This table covers 9 crystals that contain potassium. The columns give band gaps, calculated with SCAN using VASP. Before these calculations, the structures had been relaxed with r2SCAN. Unlike the other columns, the mean atomic mass follows from the formula and was not calculated.

```
crystal      structure  band gap (eV)  mean atomic mass (u)
K4ZnBi2         C222_1           0.68                  91.4
KScHf2O6        P4/mmm           2.14                  53.7
K2MoO4            C2/m           4.69                  34.0
K2WO4             C2/m           5.13                  46.6
K2Na2I2O        I4/mmm           1.93                  56.3
K5NaSe3          P-62m           1.58                  50.6
K2PtSi2          P-3m1           0.00                  65.9
K3TaO8           I-42m           3.78                  35.5
K2SrNiN6O12       Fm-3           1.93                  22.8
```

Of all entries, K2WO4 has the largest band gap (5.13 eV). K2PtSi2 has the smallest (0.00 eV). Sorting by the band gap roughly sorts the crystals by the mean atomic mass in reverse. One exception involves K2WO4 and K2SrNiN6O12. Of the two, K2WO4 has the larger band gap, 5.13 eV to 1.93 eV. Its mean atomic mass, at 46.6 u, is higher than the 22.8 u of K2SrNiN6O12.